Table of ionisation energy and minimum direct gap for single layers

The table lists the ionisation energy and minimum direct gap of 11 single layers. All values were calculated with PBEsol+D3(BJ) in VASP 6.6.1. Before these calculations, all structures had been relaxed with PBE+D3(BJ).

```
crystal      ionisation energy (eV)  minimum direct gap (eV)
P                               4.9                    0.699
GeP                             5.6                    1.728
As                              4.1                    0.256
H3OF                            8.8                    7.197
SnS2                            6.7                    1.768
AlOF                            8.0                    5.722
Bi2Te3                          5.4                    1.251
GeAsSe                          5.7                    1.894
GaSe                            5.9                    2.073
Bi3SbTe3Se3                     5.3                    0.828
BiI3                            6.5                    2.610
```

H3OF has the largest minimum direct gap in the table, 7.197 eV. As has the smallest minimum direct gap, 0.256 eV. The table shows a trend. Where the minimum direct gap is larger, the ionisation energy is mostly higher. One exception is GaSe. It has a larger minimum direct gap than SnS2 (2.073 eV against 1.768 eV), but its ionisation energy is lower (5.9 eV against 6.7 eV).